## Calculated mean nearest-neighbour distance and surface energy for films with (111) faces

This update covers 8 films with (111) faces, with the mean nearest-neighbour distance and surface energy of each calculated with EAM in LAMMPS.

```
crystal,crystal structure,film,mean nearest-neighbour distance (Å),surface energy (J/m²)
CuAu3(111),Cu3Au type,11.5 Å,2.7098,1.3
Ag3Pt(111),Cu3Au type,4.6 Å,2.6845,1.2
MgAg3(111),Cu3Au type,4.7 Å,2.8068,0.7
NiAu3(111),Cu3Au type,9.1 Å,2.6989,1.0
Fe(111),bcc,8.9 Å,2.4499,2.0
Cu(111),fcc,6.3 Å,2.5355,1.5
Al(111),fcc,7.0 Å,2.8595,0.9
Ta(111),bcc,4.7 Å,2.6315,2.6
```

Where the mean nearest-neighbour distance is larger, the surface energy is usually lower. Compare CuAu3(111) with Ag3Pt(111). The mean nearest-neighbour distance is larger for CuAu3(111) (2.7098 Å against 2.6845 Å), but the surface energy of CuAu3(111) is higher (1.3 J/m² against 1.2 J/m²). None of the other crystals reaches the surface energy of Ta(111), which is 2.6 J/m², and none goes below that of MgAg3(111), which is 0.7 J/m².